**Crystals that contain oxygen and their band gap, density and mean nearest-neighbour distance**

We calculated the band gap, density and mean nearest-neighbour distance of 7 crystals that contain oxygen with PBEsol, using GPAW, and the results are collected in the table.

```
crystal    structure  band gap (eV)  density (g/cm³)  mean nearest-neighbour distance (Å)
KYO2            R-3m           3.99             4.24                                 2.41
ZrNbPb2O6     P4/mmm           0.00             8.46                                 2.19
BaTi2PbO6      Fm-3m           1.84             7.21                                 2.14
ZrHfSn2O6     P4/mmm           1.68             7.18                                 2.23
Ru2BiAsO6         R3           0.00             8.38                                 2.03
SiPbO3           R32           0.67             8.03                                 1.95
TaRuPb2O6     P4/mmm           0.00            10.34                                 2.12
```

The density and the band gap tend to run against each other. Where the density is higher, the band gap is mostly smaller. The tendency does not always hold. For BaTi2PbO6 the density is 7.21 g/cm³, for ZrHfSn2O6 it is 7.18 g/cm³. The band gap of BaTi2PbO6 is 1.84 eV, which is larger than the 1.68 eV of ZrHfSn2O6. If we separate out the 4 crystals that contain lead, their mean band gap is 0.63 eV, against 1.89 eV for the rest. It is usual for PBEsol to give band gaps that are smaller than those measured.